Calculated maximum gap near the Fermi level and defect formation energy of helium interstitials

The following table gives calculated values of maximum gap near the Fermi level and defect formation energy for 10 helium interstitials. All values were obtained with r2SCAN in GPAW 26.7.0.

```
crystal      crystal structure                             defect  max. gap near the Fermi level (eV)  defect formation energy (eV)
GeO2                     I-42d  He interstitial, cell of 25 atoms                                 4.5                         0.284
GaAlSb2                   P3m1  He interstitial, cell of 37 atoms                                 0.5                         0.419
Al2Se3                      Cc  He interstitial, cell of 31 atoms                                 2.5                         0.605
K2ZrO3                    Pnma  He interstitial, cell of 25 atoms                                 4.5                         0.632
SnPb4Te3Se2                R3m  He interstitial, cell of 31 atoms                                 0.6                         0.754
Si15Ge                    Amm2  He interstitial, cell of 33 atoms                                 0.8                         1.132
CaH2                      Pnma  He interstitial, cell of 25 atoms                                 3.5                         1.408
B                         R-3m  He interstitial, cell of 49 atoms                                 1.6                         1.582
TiO2                      Pbcn  He interstitial, cell of 25 atoms                                 3.0                         1.832
SiC                zinc blende  He interstitial, cell of 55 atoms                                 1.9                         3.109
```

The 3 crystals that contain oxygen have a mean maximum gap near the Fermi level of 4.0 eV, compared with 1.6 eV for the remainder. Comparing the maximum gap near the Fermi level with the defect formation energy across the table reveals no consistent pattern.

The energies quoted refer to neutral defects and to exchange of atoms with the pure elements.